Below are calculated values of Debye temperature and volume per atom for 14 crystals of space group Cmm2. The calculations used PBE in VASP.

| crystal | elastic Debye temperature (K) | volume per atom (Å³) |
|---|---|---|
| BaZrAg2Te4 | 126.1 | 35.79 |
| CdHg3Te2Se2 | 141.4 | 33.59 |
| ZnCd3Te2Se2 | 181.7 | 31.22 |
| Mg3CdTe2Se2 | 200.0 | 31.07 |
| Na3LiBr2Cl2 | 141.2 | 30.45 |
| Mg2ZnCdTe2Se2 | 202.9 | 30.03 |
| MgZn2CdTe2Se2 | 208.9 | 29.01 |
| Zn3CdTe2Se2 | 217.6 | 28.01 |
| Ga2In2SbP3 | 295.2 | 25.79 |
| Ga2In2AsP3 | 324.5 | 24.26 |
| Al2In2AsP3 | 351.6 | 24.12 |
| NbW2Mo3 | 397.3 | 16.25 |
| Sc2Al3In3N8 | 496.0 | 13.50 |
| Hf2SiSnO8 | 561.8 | 11.42 |

Sorting by volume per atom roughly sorts by Debye temperature in the opposite direction. The match is not exact. Compare ZnCd3Te2Se2 with Na3LiBr2Cl2. The volume per atom of ZnCd3Te2Se2 is larger, at 31.22 Å³ versus 30.45 Å³. Its Debye temperature, at 181.7 K versus 141.2 K, is higher all the same. Split the table into the 7 crystals that contain tellurium and the rest. The mean Debye temperature is 182.7 K for the first group and 366.8 K for the second.